**Calculated formation energy and maximum atomic spin moment for crystals of space group C2/m**

Using VASP with LDA, we calculated the formation energy and maximum atomic spin moment for 13 crystals of space group C2/m. The table shows what came out.

| crystal | formation energy (eV/atom) | max. spin moment of an atom (μB) |
|---|---|---|
| V2MnCrO8 | −2.361 | 3.3 |
| Fe2Ni3 | −0.011 | 2.3 |
| FeCo2Pt | 0.003 | 2.3 |
| FeCoNi2 | 0.011 | 2.2 |
| Cr3SnO8 | −2.134 | 2.0 |
| Co3Pd4 | 0.081 | 1.8 |
| CoNi6Pt7 | −0.074 | 1.8 |
| FeCoNi | 0.022 | 1.6 |
| TaNbV2O8 | −2.906 | 1.4 |
| Fe3Ni3Se8 | −0.355 | 0.6 |
| MnCoNi2 | 0.039 | 0.6 |
| VIr3O8 | −1.578 | 0.5 |
| Zn3CuO4 | −1.354 | 0.5 |

Sorting by maximum atomic spin moment leaves the formation energy without a clear pattern.